With PBEsol in the unnamed code, the density of states near the Fermi level and substitution energy were calculated for 14 titanium-doped crystals. The table collects the results.

```
crystal	crystal structure	defect	DOS within 0.4 eV of the Fermi level (states/eV per atom)	substitution energy (eV)
WN	WC type	Ti-doped, cell of 36 atoms	0.48	-4.23
Cu3SbS4	I-42m	Ti-doped, cell of 32 atoms	0.40	-3.07
Nb3S4	P6_3/m	Ti-doped, cell of 28 atoms	0.41	-0.69
W2MoSi4Ge2	Fmm2	Ti-doped, cell of 27 atoms	0.25	-0.55
V3Pd	Pm-3n	Ti-doped, cell of 32 atoms	1.30	-0.41
Ta2Si	I4/mcm	Ti-doped, cell of 24 atoms	0.60	-0.34
Nb3In	Pm-3n	Ti-doped, cell of 32 atoms	1.28	-0.25
Ta3CN2	R32	Ti-doped, cell of 24 atoms	0.47	-0.10
AlRu	CsCl type	Ti-doped, cell of 32 atoms	0.67	-0.01
Hf2Au	I4/mmm	Ti-doped, −0.75% biaxial strain in the (001) plane, cell of 27 atoms	0.50	0.23
Zr3HfC4	Cmmm	Ti-doped, −2.4% biaxial strain in the (110) plane, cell of 32 atoms	0.15	0.48
ZrAl3	I4/mmm	Ti-doped, cell of 32 atoms	0.28	0.49
Zr5Ge3	P6_3/mcm	Ti-doped, cell of 32 atoms	0.56	0.61
ZrTe	WC type	Ti-doped, cell of 36 atoms	0.27	0.69
```

Of all entries, Ti-doped ZrTe has the highest substitution energy (0.69 eV) and Ti-doped WN the lowest (-4.23 eV). Sorting the entries by substitution energy does not put them in any recognisable order of density of states near the Fermi level. A mean substitution energy of 0.57 eV is found for the 4 crystals that contain zirconium, and one of -0.94 eV for all others. Defect energies refer to atoms exchanged with the pure elements, and every defect is neutral.